Below you will find 6 crystals that contain gallium. Their band gap, effective electron mass and density were calculated with PBE, and SIESTA was the program used. Strictly speaking, the mean atomic mass is not a result of these calculations but a value that follows from the formula.

```
crystal            band gap (eV)  electron mass (mₑ)  density (g/cm³)  mean atomic mass (u)
ScGaP2O8 (P-4)              4.84                 0.7              2.5                  25.4
AlGaO3 (P2_1)               3.16                 0.4              3.4                  28.9
LuAlGa2O6 (Cm)              2.41                 0.3              6.1                  43.7
Li3GaIn2O6 (C2/m)           2.36                 0.3              5.3                  34.7
Ga3InP4 (Pm)                0.87                 0.1              4.1                  56.0
Ga2PCl (Pmn2_1)             0.58                 0.4              3.9                  51.5
```

The largest band gap belongs to ScGaP2O8, at 4.84 eV. At the other end sits Ga2PCl, whose band gap of 0.58 eV is the smallest in the table. One trend stands out: when the mean atomic mass is higher, the band gap is in most cases smaller. Not every pair follows it. Compare LuAlGa2O6 and Li3GaIn2O6: the mean atomic mass of LuAlGa2O6 is 43.7 u, that of Li3GaIn2O6 is 34.7 u, but for the band gap we find 2.41 eV for LuAlGa2O6 and 2.36 eV for Li3GaIn2O6, so the band gap of LuAlGa2O6 is larger. Measured band gaps are usually larger than those calculated with PBE. Measured volumes are usually slightly smaller than those from PBE, so the calculated densities are slightly too low.